Below are 10 films with (111) faces. For each, the table gives band gap, electron affinity and ionisation energy as calculated with PBE in CP2K.

```
crystal	crystal structure	film	band gap (eV)	electron affinity (eV)	ionisation energy (eV)
Ca2OsH6(111)	Fm-3m	12.4 Å	2.7	1.06	3.8
CaF2(111)	fluorite	18.8 Å	6.8	1.25	8.0
Si(111)	diamond	9.5 Å, H-capped	1.3	3.49	4.8
Ge(111)	diamond	13.1 Å, H-capped	0.2	3.72	3.9
Cu2O(111)	Pn-3m	10.0 Å	0.5	4.44	4.9
CeO2(111)	fluorite	12.5 Å	1.8	4.49	6.3
K2PtBr6(111)	Fm-3m	12.2 Å	1.4	4.89	6.2
CdF2(111)	fluorite	9.5 Å	3.1	5.27	8.3
Cs2SnI6(111)	Fm-3m	13.9 Å	0.4	5.33	5.7
Cd3Cl2F4(111)	–	10 Å, Cl at the surface	2.9	5.42	8.3
```

CaF2(111) has the largest band gap in the table, 6.8 eV. Ge(111) has the smallest band gap, 0.2 eV. There is a tendency here. Crystals with a larger band gap usually have a higher ionisation energy. An example that breaks the trend is Ca2OsH6(111), whose band gap of 2.7 eV is larger than the 0.4 eV of Cs2SnI6(111), but whose ionisation energy of 3.8 eV is lower than the 5.7 eV of Cs2SnI6(111). The mean band gap is 4.3 eV over the 3 crystals that contain fluorine. Over the others it is 1.2 eV.